## Crystals of space group Pmc2_1: formation energy and density

The table below lists the formation energy and density of 10 crystals of space group Pmc2_1, calculated with PBEsol in VASP 6.6.1. Calculations of this kind do not show whether all of these crystals can be made. Some of them exist only on paper.

```
crystal    formation energy (eV/atom)  density (g/cm³)
ZrNiGe2                       -0.4094             7.63
LaLuB8                        -0.5791             6.47
TiWSi2                        -0.4482             8.44
Fe2CoNiB4                     -0.4369             7.36
ZrRuSi2                       -0.6133             6.63
MgCoO2                        -1.6310             4.13
Pt2SiPb                       -0.3318            13.39
K2SrCdSb2                     -0.6249             4.40
HfTi3Si4                      -0.8476             5.97
AgBiAsI                        0.1517             7.36
```

Crystals with a higher density tend to have a higher formation energy as well. An exception: TiWSi2 has a higher density than AgBiAsI (8.44 g/cm³ and 7.36 g/cm³), but the formation energy of TiWSi2, -0.4482 eV/atom, is lower than that of AgBiAsI, 0.1517 eV/atom. The density ranges from 4.13 g/cm³ for MgCoO2 to 13.39 g/cm³ for Pt2SiPb.